### Table of volume per atom and density for crystals that contain silicon

This page collects calculated volume per atom and density for 8 crystals that contain silicon. The calculations were carried out in the unnamed code at the LDA level. The mean atomic mass is derived from the formula of each crystal rather than calculated.

```
crystal   structure  mean atomic mass (u)  volume per atom (Å³)  density (g/cm³)
SiN2          I-42d                  18.7                  16.2             1.92
SiO2         I4/mmm                  20.0                  17.3             1.93
SiO2            P-1                  20.0                  13.5             2.46
Si3N4         P-43m                  20.0                   9.7             3.43
ScCo2Si2     I4/mmm                  43.8                  12.9             5.64
TaSi2        P6_222                  79.0                  14.1             9.34
LaRuSi       P4/nmm                  89.4                  20.3             7.32
Ta2Si        I4/mcm                 130.0                  15.5            13.93
```

Between volume per atom and mean atomic mass, no clear connection can be made out for these crystals.

Densities from LDA are usually slightly too high, since the volumes it gives are slightly smaller than the measured ones.